Maximum shift of a host atom and defect formation energy for a set of point defects in crystals that contain aluminium

Consider 11 point defects in crystals that contain aluminium. For each of them, maximum shift of a host atom and defect formation energy were calculated with MACE-MPA-0, using MACE, and the results are collected in the table.

| crystal | crystal structure | defect | max. shift of a host atom (Å) | defect formation energy (eV) |
|---|---|---|---|---|
| SrAl4O7 | C2/c | Sr interstitial, cell of 25 atoms | 1.58 | 2.9 |
| AlN | wurtzite | Al-on-N antisite, cell of 36 atoms | 0.96 | 7.6 |
| Al3CuRu | I4mm | O interstitial, cell of 26 atoms | 0.61 | -2.5 |
| Al3SbAs2 | Imm2 | Sb-on-As antisite, cell of 30 atoms | 0.16 | 0.8 |
| HfTiAl4O10 | Amm2 | Ti interstitial, cell of 49 atoms | 0.16 | 1.2 |
| Al3GaInP5 | R3m | H interstitial, cell of 31 atoms | 0.16 | 1.0 |
| Al | fcc | O interstitial, cell of 28 atoms | 0.13 | -4.0 |
| Al4SbAs2P | Pm | Al-on-As antisite (site 1 of 2), cell of 32 atoms | 0.12 | 2.5 |
| Al4NiCu2 | R3m | Ni-on-Al antisite (site 3 of 4), cell of 28 atoms | 0.12 | -0.7 |
| NbMn2Al | Heusler | Mn vacancy, cell of 31 atoms | 0.08 | 1.3 |
| TiNbAl2Ru4 | R-3m | Ru-on-Nb antisite, cell of 32 atoms | 0.03 | 2.0 |

The defect formation energy ranges from -4.0 eV for the O interstitial in Al up to 7.6 eV for the Al-on-N antisite in AlN. Comparing maximum shift of a host atom with defect formation energy row by row, no consistent pattern appears.